Table of defect formation energy and density of states near the Fermi level for point defects in crystals that contain nitrogen

For 7 point defects in crystals that contain nitrogen I computed the defect formation energy and density of states near the Fermi level with r2SCAN. The calculations were carried out in GPAW 26.7.0, and the table summarizes the results.

| crystal | crystal structure | defect | defect formation energy (eV) | DOS within 0.4 eV of the Fermi level (states/eV per atom) |
|---|---|---|---|---|
| Ti7WN8 | P-3m1 | O interstitial, cell of 33 atoms | 1.20 | 0.425 |
| ZrTi4N5 | C2/m | Zr-on-Ti antisite (site 1 of 2), cell of 30 atoms | 0.26 | 0.400 |
| ZrN | NiAs type | N vacancy, cell of 35 atoms | 3.67 | 0.282 |
| TaNb3N4 | P-6m2 | Nb vacancy (site 2 of 2), cell of 31 atoms | 2.52 | 0.266 |
| TiTaCN | R3m | Ti vacancy, cell of 27 atoms | 3.74 | 0.246 |
| Al2InPN2 | P3m1 | N vacancy (next to 3 Al and 1 In), cell of 23 atoms | 3.24 | 0.143 |
| Al2PN | R-3m | Al vacancy, cell of 27 atoms | -1.70 | 0.110 |

Knowing the density of states near the Fermi level of a crystal here gives no clear indication of its defect formation energy. Of the crystals in the table, 3 contain titanium. Their density of states near the Fermi level averages 0.357 states/eV per atom, against 0.200 states/eV per atom for all others.

Each defect is treated as neutral, and atoms exchanged in forming it are referred to the pure elements.